# Survey of density, net spin moment per atom and volume per atom across crystals that contain cobalt

For 16 crystals that contain cobalt, the density, net spin moment per atom and volume per atom were calculated with PBEsol using VASP 6.6.1, and the results are collected in the table below. Of the quantities tabulated, only the mean atomic mass is obtained from the formula rather than calculated.

| crystal | mean atomic mass (u) | density (g/cm³) | net moment per atom (μB) | volume per atom (Å³) |
|---|---|---|---|---|
| FeCoPt2 (P4mm) | 126.23 | 15.99 | 1.266 | 13.1 |
| Co3Ni3Pt2 (P4mm) | 92.88 | 13.21 | 0.998 | 11.7 |
| Co2Rh3Ru7 (P-62m) | 94.51 | 12.20 | 0.078 | 12.9 |
| Co6RhRu (Pmm2) | 69.70 | 10.29 | 1.101 | 11.2 |
| Co6Cu5Ru3 (P3m1) | 69.61 | 10.05 | 0.542 | 11.5 |
| Co2NiCu3 (P-3m1) | 61.20 | 9.32 | 0.547 | 10.9 |
| Nb2CoCu (P4/mmm) | 77.07 | 8.90 | 0.416 | 14.4 |
| LaCo4Ni (Cmmm) | 72.22 | 8.67 | 0.949 | 13.8 |
| AlGaFe2Co4 (P4/mmm) | 55.52 | 8.27 | 1.239 | 11.1 |
| La2CoO4 (Cmce) | 57.25 | 7.36 | 0.232 | 12.9 |
| TaNbCoO6 (Cm) | 47.64 | 6.61 | 0.333 | 12.0 |
| MnCoS (P4/nmm) | 48.64 | 6.08 | 1.308 | 13.3 |
| CoCu2SnSe4 (Fmm2) | 77.58 | 5.91 | 0.000 | 21.8 |
| ZnCoSeO (P3m1) | 54.82 | 5.80 | 0.701 | 15.7 |
| Co5O8 (F-43m) | 32.51 | 5.63 | 0.383 | 9.6 |
| LiAlCo2O4 (C2/m) | 26.97 | 5.32 | 0.750 | 8.4 |

In terms of net spin moment per atom, MnCoS (1.308 μB) and CoCu2SnSe4 (0.000 μB) mark the two ends of the range. In this table the density and the net spin moment per atom vary without any obvious connection to one another. Averaged over the 4 crystals that contain copper, the net spin moment per atom is 0.376 μB. For the remaining crystals the average is 0.778 μB. Comparing CoCu2SnSe4 with ZnCoSeO shows that similar densities (5.91 g/cm³, 5.80 g/cm³) can coexist with quite different net spin moments per atom (0.000 μB, 0.701 μB).